Each of the 12 point defects in crystals that contain copper in the table was calculated with PET-OMat-S in UPET, and the table gives the resulting distance to the site's neighbours and change in volume per atom.

```
crystal,crystal structure,defect,mean distance to neighbours (Å),change in volume (%)
CuInS2,I-42d,"Ni-doped, cell of 40 atoms",2.2605,-2.19
AlInCu2O4,R-3m,"Hg-doped, cell of 32 atoms",2.2916,1.06
InCuPI,I2_12_12_1,25% Zn,2.3512,3.27
CeCu2Ge2,I4/mmm,"Si-doped, cell of 25 atoms",2.3837,-0.75
InCuSe2,I-42d,"Re-doped, cell of 32 atoms",2.4243,-1.53
NiCu,R-3m,25% Au,2.5729,7.87
Al4NiCu2Ru,Cmmm,12.5% Pd,2.7542,0.64
Nb2AlCu,Pmmm,"12.5% Ga, −0.5% biaxial strain in the (001) plane",2.8199,0.00
YCu4Au,F-43m,"Sc-doped, cell of 24 atoms",2.9294,-1.54
Hf2Cu,I4/mmm,"Ti-doped, cell of 27 atoms",2.9748,-0.90
MgAl2Cu,Cmcm,"Li-doped, cell of 48 atoms",2.9799,-0.27
Al5CuAg4,P-6m2,25% Cd,3.0546,4.51
```

- No clear connection between distance to the site's neighbours and change in volume per atom can be seen among these crystals.
- In distance to the site's neighbours, the table spans from Ni-doped CuInS2, at 2.2605 Å, up to Al5CuAg4 with 25% Cd, at 3.0546 Å.
- The mean distance to the site's neighbours is 2.3319 Å for the 4 crystals that contain indium and 2.8087 Å for all other entries.